Calculated distance to the site's neighbours, change in volume per atom and density of states near the Fermi level of point defects in crystals that contain nitrogen

Here we list 8 point defects in crystals that contain nitrogen together with their distance to the site's neighbours, change in volume per atom and density of states near the Fermi level. The values are results of revPBE calculations that we run in GPAW.

```
crystal   crystal structure                                           defect  mean distance to neighbours (Å)  change in volume (%)  DOS within 0.4 eV of the Fermi level (states/eV per atom)
ZrTiRuN3               P3m1                                          16.7% S                            2.800                  12.6                                                      0.354
Ta3Mo3N4               P4mm                                            25% P                            2.632                  11.1                                                      0.462
ZrHfN2               P4/mmm    25% Pb, +1% biaxial strain in the (001) plane                            2.438                   2.8                                                      0.302
HfN               rock salt                                         12.5% Zr                            2.307                   0.2                                                      0.295
WN                  WC type  25% O, +0.8% biaxial strain in the (0001) plane                            2.296                   2.3                                                      0.480
Ti3CN2                P-3m1                                            25% B                            2.244                   3.0                                                      0.362
TaMo3N4               P-6m2                                            25% C                            2.212                   1.3                                                      0.369
TiMoN2                P-6m2  25% C, +0.8% biaxial strain in the (0001) plane                            2.175                   0.3                                                      0.455
```

In most cases, a larger change in volume per atom goes together with a larger distance to the site's neighbours. One departure is seen for Ti3CN2 with 25% B, whose change in volume per atom of 3.0 % is larger than the 0.2 % of HfN with 12.5% Zr, while its distance to the site's neighbours of 2.244 Å is smaller than the 2.307 Å of HfN with 12.5% Zr.